In UPET, with PET-OMat-S+D3(BJ), the elastic constant C12, elastic constant C13 and Young's modulus were calculated for 10 crystals that contain bromine, and the table reports the results.

```
crystal     structure  C12 (GPa)  C13 (GPa)  Young's modulus (GPa)
Hf2BrN2Cl         R3m      84.20       11.9                   42.2
Zn2PBr           P3m1      44.24        8.4                   32.3
KLaBrN            R3m      40.81       23.6                   54.1
Mg2AsBr           R3m      38.33       13.5                   26.9
Mg2BrCl3         P3m1      22.84       10.8                   36.6
VBr2        CdI2 type      18.31       10.6                   43.3
Cs2SnPbBr6       P4/m      17.79       12.9                   20.6
Cs2ZnPbBr6       I4/m      16.32       22.3                   19.6
TiPbBr6            R3      12.59        5.7                   16.0
Cs2BrCl          R-3m       7.05       10.5                   14.7
```

Where the Young's modulus is higher, the elastic constant C12 is usually higher too. With a Young's modulus of 43.3 GPa, VBr2 exceeds Zn2PBr (32.3 GPa) in this respect, yet the elastic constant C12 of VBr2, 18.31 GPa, is lower than that of Zn2PBr, 44.24 GPa.